## Longitudinal speed of sound, elastic constant C11 and formation energy of crystals of space group P3m1

The table below holds longitudinal speed of sound, elastic constant C11 and formation energy for 10 crystals of space group P3m1. All values were calculated with PET-OMat-S+D3(BJ) using UPET.

```json
[
  {"crystal": "Zn2Hg2TeSe2S", "longitudinal speed of sound (km/s)": 3.316, "C11 (GPa)": 68.6, "formation energy (eV/atom)": -0.341},
  {"crystal": "Hg2SeS", "longitudinal speed of sound (km/s)": 3.041, "C11 (GPa)": 71.6, "formation energy (eV/atom)": -0.167},
  {"crystal": "MgZnSe2", "longitudinal speed of sound (km/s)": 4.372, "C11 (GPa)": 82.6, "formation energy (eV/atom)": -0.924},
  {"crystal": "Zn6Te2Se3S", "longitudinal speed of sound (km/s)": 4.132, "C11 (GPa)": 93.6, "formation energy (eV/atom)": -0.563},
  {"crystal": "GaInAs2", "longitudinal speed of sound (km/s)": 4.308, "C11 (GPa)": 101.5, "formation energy (eV/atom)": -0.195},
  {"crystal": "Zn3TeS2", "longitudinal speed of sound (km/s)": 4.516, "C11 (GPa)": 104.7, "formation energy (eV/atom)": -0.645},
  {"crystal": "MgZn2SeS2", "longitudinal speed of sound (km/s)": 5.023, "C11 (GPa)": 106.3, "formation energy (eV/atom)": -0.994},
  {"crystal": "GaInP2", "longitudinal speed of sound (km/s)": 5.178, "C11 (GPa)": 119.7, "formation energy (eV/atom)": -0.255},
  {"crystal": "ScGaInN3", "longitudinal speed of sound (km/s)": 6.907, "C11 (GPa)": 347.3, "formation energy (eV/atom)": -0.686},
  {"crystal": "YScAlN3", "longitudinal speed of sound (km/s)": 8.478, "C11 (GPa)": 364.6, "formation energy (eV/atom)": -1.674}
]
```

Where the formation energy is higher, the longitudinal speed of sound is mostly lower. Exception: GaInP2 has the higher formation energy (-0.255 eV/atom vs -0.924 eV/atom for MgZnSe2), but its longitudinal speed of sound is higher (5.178 km/s vs 4.372 km/s). GaInAs2 against Zn2Hg2TeSe2S is a further case. The formation energy of GaInAs2 is higher (-0.195 eV/atom against -0.341 eV/atom), while its longitudinal speed of sound, at 4.308 km/s, is higher than the 3.316 km/s found for Zn2Hg2TeSe2S. Of all entries, Hg2SeS has the highest formation energy and YScAlN3 the lowest (-0.167 eV/atom and -1.674 eV/atom).